I've put the change in volume per atom, distance to the site's neighbours and substitution energy of 8 point defects in crystals that contain silver into the table below. The figures come from PBE calculations run in VASP 6.6.1.

```
crystal      crystal structure                      defect  change in volume (%)  mean distance to neighbours (Å)  substitution energy (eV)
Ag5Pb2O6                 P-31m  Sn-doped, cell of 26 atoms                  -1.8                            2.138                    -1.931
Ag2PdO2                   Immm  Bi-doped, cell of 35 atoms                   3.6                            2.379                    -0.239
AgOsS3                     R3c   W-doped, cell of 30 atoms                   1.0                            2.430                    -1.203
Cs2AgBiCl6               Fm-3m  Ti-doped, cell of 40 atoms                  -2.6                            2.459                    -2.015
Ag4SeS                    Amm2  Sb-doped, cell of 24 atoms                   2.7                            2.733                     1.052
Ta2Ag2Te3S3               Amm2  Pb-doped, cell of 30 atoms                   2.9                            2.823                     0.507
CuAgAs2Te2              Pmn2_1  Br-doped, cell of 24 atoms                   0.2                            2.838                    -0.044
Ag                         fcc  Co-doped, cell of 27 atoms                  -1.3                            2.880                     1.342
```

If you compare two crystals, the one with the higher substitution energy usually has the larger distance to the site's neighbours as well. The trend breaks down for Bi-doped Ag2PdO2 and Ti-doped Cs2AgBiCl6. Although Bi-doped Ag2PdO2 has the higher substitution energy of the two (-0.239 eV and -2.015 eV), its distance to the site's neighbours is smaller than that of Ti-doped Cs2AgBiCl6 (2.379 Å and 2.459 Å).